### Crystals of space group C2/m that contain rhodium: density of states near the Fermi level and Fermi velocity

We calculated the density of states near the Fermi level and Fermi velocity of 6 crystals of space group C2/m that contain rhodium with PBEsol, using FLEUR, and collected the results in the table. Unlike the other columns, the mean atomic mass comes from the chemical formula, not from the calculations.

| crystal | mean atomic mass (u) | DOS within 0.2 eV of the Fermi level (states/eV per atom) | mean Fermi velocity (×10⁵ m/s) |
|---|---|---|---|
| CoRh | 81 | 1.6 | 2.7 |
| CoPt2Rh | 138 | 1.4 | 3.0 |
| Al2CoRh | 54 | 0.8 | 3.7 |
| Al2NiRh | 54 | 0.6 | 4.3 |
| Al2PtRh | 88 | 0.6 | 5.2 |
| Al2CuRh | 55 | 0.3 | 7.0 |

Start with the extremes: the Fermi velocity is highest for Al2CuRh, at 7.0 ×10⁵ m/s, and lowest for CoRh, at 2.7 ×10⁵ m/s. Crystals with a higher density of states near the Fermi level mostly have a lower Fermi velocity. Take the 3 crystals that contain cobalt. Their mean Fermi velocity is 3.1 ×10⁵ m/s, against 5.5 ×10⁵ m/s for the others.